## Table of distance to the site's neighbours and change in volume per atom for point defects in crystals that contain titanium

For 16 point defects in crystals that contain titanium, the distance to the site's neighbours and change in volume per atom were calculated with MACE-MPA-0, using MACE, and are given in the following table.

```
crystal,crystal structure,defect,mean distance to neighbours (Å),change in volume (%)
Zr2Ti3,Cm,"Ta-doped, cell of 30 atoms",2.99,0.063
HfTiSi4,F222,"Bi-doped, cell of 36 atoms",2.99,2.154
Ti,hcp,6.25% Mg,2.94,0.576
TiAl,WC type,"Sc-doped, cell of 36 atoms",2.93,1.140
Ti4AlSi3,I4/mmm,25% Ta,2.76,1.677
TiMoSi,Ima2,"Ga-doped, cell of 24 atoms",2.59,0.778
TiCu4As2P2,P4/mmm,"S-doped, cell of 36 atoms",2.54,-0.319
Ti3Co7Mo3,R3m,14.3% Fe,2.40,0.324
HfTiC2,R-3m,14.3% Nb,2.26,-0.850
Ti2CN,R-3m,7.14% Zr,2.22,2.417
MgTi2O5,Cmcm,"In-doped, cell of 48 atoms",2.17,1.764
Ti2C,Fd-3m,25% B,2.17,1.809
ZrHfTi2N4,Cmmm,"V-doped, cell of 32 atoms",2.15,-1.790
Ti8C5,R-3m,"Mn-doped, cell of 26 atoms",2.02,-0.915
HfTiGe2O8,Cmmm,"Sb-doped, cell of 24 atoms",2.02,3.402
Ti3Al2Mo3C4,P3m1,11.1% Mn,1.93,-0.935
```

A similar distance to the site's neighbours does not imply a similar change in volume per atom. For Ti2C with 25% B and V-doped ZrHfTi2N4 the distance to the site's neighbours is 2.17 Å and 2.15 Å, while the change in volume per atom is 1.809 % and -1.790 %. For the crystals in the table, the change in volume per atom does not follow the distance to the site's neighbours in any evident way. Of the crystals listed, 5 contain carbon. Their mean distance to the site's neighbours is 2.12 Å, while that of the others is 2.59 Å.